The table lists the mean nearest-neighbour distance and minimum direct gap of 13 crystals of three elements, as calculated with optB88-vdW in VASP 6.6.1.

```json
[
  {"crystal": "Pb3Te2Se (P-3m1)", "mean nearest-neighbour distance (Å)": 3.1952, "minimum direct gap (eV)": 0.7},
  {"crystal": "SnSeS (P3m1)", "mean nearest-neighbour distance (Å)": 2.6692, "minimum direct gap (eV)": 1.0},
  {"crystal": "HfPtSi (half-Heusler)", "mean nearest-neighbour distance (Å)": 2.6425, "minimum direct gap (eV)": 2.1},
  {"crystal": "Ga2TeSe (P-3m1)", "mean nearest-neighbour distance (Å)": 2.5334, "minimum direct gap (eV)": 0.3},
  {"crystal": "HfTiS4 (P-3m1)", "mean nearest-neighbour distance (Å)": 2.4949, "minimum direct gap (eV)": 0.4},
  {"crystal": "SiSeS (P3m1)", "mean nearest-neighbour distance (Å)": 2.4003, "minimum direct gap (eV)": 1.4},
  {"crystal": "Ba2SnO4 (I4/mmm)", "mean nearest-neighbour distance (Å)": 2.2431, "minimum direct gap (eV)": 2.9},
  {"crystal": "CaZrO3 (cubic perovskite)", "mean nearest-neighbour distance (Å)": 2.2327, "minimum direct gap (eV)": 3.7},
  {"crystal": "Ga2BP3 (Imm2)", "mean nearest-neighbour distance (Å)": 2.1233, "minimum direct gap (eV)": 1.2},
  {"crystal": "Y2AlN3 (P6_3mc)", "mean nearest-neighbour distance (Å)": 2.0762, "minimum direct gap (eV)": 2.4},
  {"crystal": "Ca2ZnN2 (I4/mmm)", "mean nearest-neighbour distance (Å)": 2.0605, "minimum direct gap (eV)": 1.0},
  {"crystal": "YAlO3 (R-3c)", "mean nearest-neighbour distance (Å)": 1.9684, "minimum direct gap (eV)": 5.1},
  {"crystal": "YAlO3 (Imma)", "mean nearest-neighbour distance (Å)": 1.9665, "minimum direct gap (eV)": 4.4}
]
```

Crystals with a larger minimum direct gap tend to have a smaller mean nearest-neighbour distance. This tendency is not followed by Ba2SnO4 and Ca2ZnN2. Although Ba2SnO4 has the larger minimum direct gap (2.9 eV against 1.0 eV), its mean nearest-neighbour distance is larger (2.2431 Å against 2.0605 Å).